What follows is a table of volume per atom and density for 13 crystals that contain tungsten, computed with HSE06 in the unnamed code. I should add that the mean atomic mass was not calculated in the runs. You get it from the formula alone.

```
crystal	structure	mean atomic mass (u)	volume per atom (Å³)	density (g/cm³)
AlWO4	Cmmm	46	9.8	7.726
TiNbAl12W2	Pmmm	52	15.2	5.685
ErWO4	Cmmm	69	12.8	8.943
LuWO4	Cmmm	70	12.6	9.323
WMoN2	P-6m2	77	10.0	12.820
TaWMo2Si4Ge4	Imm2	80	14.4	9.248
WSi2	I4/mmm	80	13.4	9.943
WMoSi2Ge2	Amm2	80	14.1	9.455
WMo	CsCl type	140	15.6	14.878
TiW3	Fm-3m	150	15.7	15.837
VW3	Fm-3m	151	15.1	16.569
W3Mo	Fm-3m	162	15.7	17.067
HfW2	cubic Laves	182	18.2	16.626
```

There is a tendency for a higher mean atomic mass to go with a larger volume per atom. It is a tendency, not a strict rule. An example that does not fit is WSi2, whose mean atomic mass of 80 u is higher than the 52 u of TiNbAl12W2, while its volume per atom, at 13.4 Å³, is smaller than the 15.2 Å³ of TiNbAl12W2. Of the crystals in the table, HfW2 has the largest volume per atom (18.2 Å³) and AlWO4 the smallest volume per atom (9.8 Å³). The 3 crystals that contain oxygen have a mean volume per atom of 11.7 Å³, the others one of 14.7 Å³.